**Phonon-limited resistivity at 300 K, formation energy and lattice parameter c across a set of crystals of space group R3m that contain nitrogen**

This section looks at 10 crystals of space group R3m that contain nitrogen. For each of them, the phonon-limited resistivity at 300 K, formation energy and lattice parameter c were calculated with PBEsol, using the unnamed plane-wave code.

```
crystal,resistivity from phonons at 300 K (μΩ cm),formation energy (eV/atom),c (Å)
ZrHfCN,10.97,-1.489,15.90
TiTaCN,14.61,-1.222,15.07
WMoN,31.77,-0.304,14.90
VWN,26.92,-0.594,14.42
Ti2SiN,10.90,-1.349,19.30
NbVCN,51.83,-0.866,14.76
AlInSbN,42.12,0.007,19.64
TiNbCN,17.67,-1.207,15.09
Ti2InN,32.52,-1.196,20.98
Hf2CN,15.59,-0.975,16.97
```

Crystals with a higher phonon-limited resistivity at 300 K mostly have a higher formation energy as well, although this is a tendency and not a strict rule. NbVCN and WMoN go against this tendency. NbVCN has the higher phonon-limited resistivity at 300 K of the two (51.83 μΩ cm against 31.77 μΩ cm), but its formation energy (-0.866 eV/atom) is lower than that of WMoN (-0.304 eV/atom). Of the crystals in the table, NbVCN has the highest phonon-limited resistivity at 300 K, at 51.83 μΩ cm, and Ti2SiN has the lowest phonon-limited resistivity at 300 K, at 10.90 μΩ cm.